# Maximum shift of a host atom and outward shift of the neighbours for point defects in crystals that contain oxygen

I computed maximum shift of a host atom and outward shift of the neighbours for 8 point defects in crystals that contain oxygen with PBEsol, using VASP. The results are in the table.

```
crystal    crystal structure                                               defect  max. shift of a host atom (Å)  mean outward shift of neighbours (Å)
ZrHf2NbO8               Amm2                         Hf vacancy, cell of 23 atoms                          1.026                                  0.29
TiO2                    Pbcn                         Ti vacancy, cell of 23 atoms                          0.292                                  0.16
CsPH2O4               P2_1/m            H vacancy (1-fold site), cell of 31 atoms                          0.226                                  0.14
Li3CrO4               Pmn2_1           Li vacancy (site 2 of 2), cell of 31 atoms                          0.201                                  0.14
YScO3                   C2/m                   Y-on-Sc antisite, cell of 30 atoms                          0.171                                  0.08
Sr2GaSbO6             P4/mbm  O vacancy (next to 1 Ga and 1 Sb), cell of 39 atoms                          0.159                                  0.01
Hf2GeSnO8               Pmmm           Hf vacancy (site 2 of 3), cell of 23 atoms                          0.155                                  0.10
NbO                    Pm-3m                         Nb vacancy, cell of 23 atoms                          0.066                                  0.02
```

The outward shift of the neighbours is largest for the Hf vacancy in ZrHf2NbO8, with 0.29 Å, and smallest for the O vacancy in Sr2GaSbO6, with 0.01 Å. The maximum shift of a host atom and the outward shift of the neighbours tend to rise together in this table. Compare the Y-on-Sc antisite in YScO3 and the Hf vacancy in Hf2GeSnO8. The maximum shift of a host atom of the Y-on-Sc antisite in YScO3 is larger (0.171 Å against 0.155 Å), but its outward shift of the neighbours, 0.08 Å, is smaller than that of the Hf vacancy in Hf2GeSnO8, 0.10 Å.